Calculated gap between filled and empty levels and maximum atomic spin moment of 8 point defects in crystals that contain germanium are collected in the table. All values were obtained with LDA in GPAW 26.7.0. Structural relaxation had been carried out with PBE before the present calculations.

```
crystal,crystal structure,defect,gap between filled and empty levels (eV),max. spin moment of an atom (μB)
Li6MoGeO8,P2,"Mo-on-Li antisite (site 5 of 6), cell of 32 atoms",0.000,0.6
Si3Ge3N8,R3,"Ga-doped, cell of 28 atoms",0.000,0.1
Mg4SiGeO8,Ima2,"Mg vacancy (site 3 of 4), cell of 27 atoms",0.000,0.3
Si5GeN8,I-4,"Si vacancy (site 2 of 2), cell of 27 atoms",0.000,0.3
Mg2SiGeN4,Pc,"Bi-doped, cell of 32 atoms",0.026,0.1
Li2GeTeO6,R3,"Te vacancy, cell of 39 atoms",0.180,0.5
Si2GeO6,C2,16.7% H,0.257,0.2
Ge3N4,P31c,"N interstitial, cell of 29 atoms",0.576,0.2
```

The mean gap between filled and empty levels is 0.057 eV among the 5 crystals that contain silicon and 0.252 eV among the rest. The maximum atomic spin moment and the gap between filled and empty levels show no clear relation in this set.